This entry covers 7 films with (10-10) faces. Their density of states near the Fermi level and work function were calculated with WC, using GPAW. All calculations start from structures that had been relaxed with PBEsol.

```
crystal	crystal structure	film	DOS within 0.2 eV of the Fermi level (states/eV per atom)	work function (eV)
CoNi(10-10)	R-3m	5.6 Å	1.379	4.81
ZnGaAu(10-10)	–	12 Å, Au at the surface	0.365	4.67
ZrN(10-10)	NiAs type	11.0 Å	0.390	3.40
SrMg2(10-10)	P6_3/mmc	11.1 Å	0.881	2.78
VP(10-10)	NiAs type	10.7 Å	0.877	4.79
Zn3Ga3Au2Hg(10-10)	–	12 Å, Hg at the surface	0.353	4.46
LiC6(10-10)	P6/mmm	11.2 Å	0.281	5.55
```

In this set, the work function does not follow the density of states near the Fermi level in any clear way. A similar density of states near the Fermi level does not mean a similar work function. SrMg2(10-10) has 0.881 states/eV per atom and 2.78 eV, while VP(10-10) has 0.877 states/eV per atom and 4.79 eV.